Density and mean nearest-neighbour distance for a set of crystals of space group P2/m that contain indium

Calculations with the unnamed plane-wave code at the r2SCAN level furnish the density and mean nearest-neighbour distance of the 16 crystals of space group P2/m that contain indium collected in the following table. The column giving the mean atomic mass is derived from the formula, not from the calculations.

| crystal | density (g/cm³) | mean atomic mass (u) | mean nearest-neighbour distance (Å) |
|---|---|---|---|
| In4Ni7Au | 10.52 | 89 | 2.57 |
| TaNb2In | 10.30 | 120 | 2.79 |
| In4Co7Au | 10.29 | 89 | 2.58 |
| In2Ag9Bi | 10.22 | 117 | 2.94 |
| In4Cu7Au | 10.01 | 92 | 2.64 |
| In2Ag9Sn | 9.86 | 110 | 2.93 |
| InAg | 8.91 | 111 | 2.91 |
| InAg2Sn | 8.73 | 112 | 2.93 |
| InAgPBr | 6.09 | 83 | 2.66 |
| AlInCu2O4 | 5.89 | 42 | 1.89 |
| Sc4Ga3InN8 | 5.80 | 38 | 2.12 |
| Sc4AlGa2InN8 | 5.49 | 36 | 2.12 |
| Sc4Al2GaInN8 | 5.19 | 33 | 2.15 |
| Sc5InN6 | 5.06 | 35 | 2.24 |
| Sc4Al3InN8 | 4.82 | 30 | 2.12 |
| Mg2AlIn | 3.71 | 48 | 3.02 |

A higher mean atomic mass tends to accompany a larger mean nearest-neighbour distance in this table. Compare TaNb2In with Mg2AlIn. With 120 u against 48 u, TaNb2In has a higher mean atomic mass, yet its mean nearest-neighbour distance of 2.79 Å is smaller than the 3.02 Å of Mg2AlIn. A similar departure is seen for AlInCu2O4 relative to Sc4Al2GaInN8: with a mean atomic mass of 42 u against 33 u, AlInCu2O4 has the higher value, and yet its mean nearest-neighbour distance is smaller, 1.89 Å compared with 2.15 Å for Sc4Al2GaInN8. The extremes of mean nearest-neighbour distance are found in Mg2AlIn (3.02 Å) and AlInCu2O4 (1.89 Å).